## Carbon-doped crystals: gap between filled and empty levels and maximum atomic spin moment

We calculate the gap between filled and empty levels and maximum atomic spin moment of 8 carbon-doped crystals with HSE06@PBE, using GPAW, and collect the results below. The structures are relaxed with PBEsol first and then used as they are.

```json
[
  {"crystal": "Hf3Ge3N8", "crystal structure": "R3", "defect": "C-doped, cell of 28 atoms", "gap between filled and empty levels (eV)": 2.1, "max. spin moment of an atom (μB)": 0.255},
  {"crystal": "SiGe5N8", "crystal structure": "I-4", "defect": "C-doped, cell of 28 atoms", "gap between filled and empty levels (eV)": 2.3, "max. spin moment of an atom (μB)": 0.237},
  {"crystal": "Si2N2O", "crystal structure": "Cmc2_1", "defect": "C-doped, cell of 30 atoms", "gap between filled and empty levels (eV)": 2.8, "max. spin moment of an atom (μB)": 0.236},
  {"crystal": "Hf3Si3N8", "crystal structure": "R3", "defect": "C-doped, cell of 28 atoms", "gap between filled and empty levels (eV)": 2.1, "max. spin moment of an atom (μB)": 0.224},
  {"crystal": "Si3N4", "crystal structure": "I-43d", "defect": "C-doped, cell of 28 atoms", "gap between filled and empty levels (eV)": 2.3, "max. spin moment of an atom (μB)": 0.221},
  {"crystal": "Mg2SiGeN4", "crystal structure": "P2_1", "defect": "C-doped, cell of 32 atoms", "gap between filled and empty levels (eV)": 1.9, "max. spin moment of an atom (μB)": 0.220},
  {"crystal": "AlBN2", "crystal structure": "P-4m2", "defect": "C-doped, cell of 32 atoms", "gap between filled and empty levels (eV)": 1.8, "max. spin moment of an atom (μB)": 0.208},
  {"crystal": "TaNbAl2N4O2", "crystal structure": "P1", "defect": "C-doped, cell of 30 atoms", "gap between filled and empty levels (eV)": 1.9, "max. spin moment of an atom (μB)": 0.187}
]
```

C-doped Hf3Ge3N8 tops the table in maximum atomic spin moment with 0.255 μB. C-doped TaNbAl2N4O2 sits at the bottom with 0.187 μB. In general, where the maximum atomic spin moment is larger, the gap between filled and empty levels is larger too. Compare C-doped Hf3Ge3N8 and C-doped Si2N2O. The maximum atomic spin moment of C-doped Hf3Ge3N8 is larger, 0.255 μB against 0.236 μB, yet its gap between filled and empty levels of 2.1 eV is smaller than the 2.8 eV of C-doped Si2N2O. Crystals that contain germanium, 3 in all, average 0.237 μB in maximum atomic spin moment, against 0.215 μB for the remainder.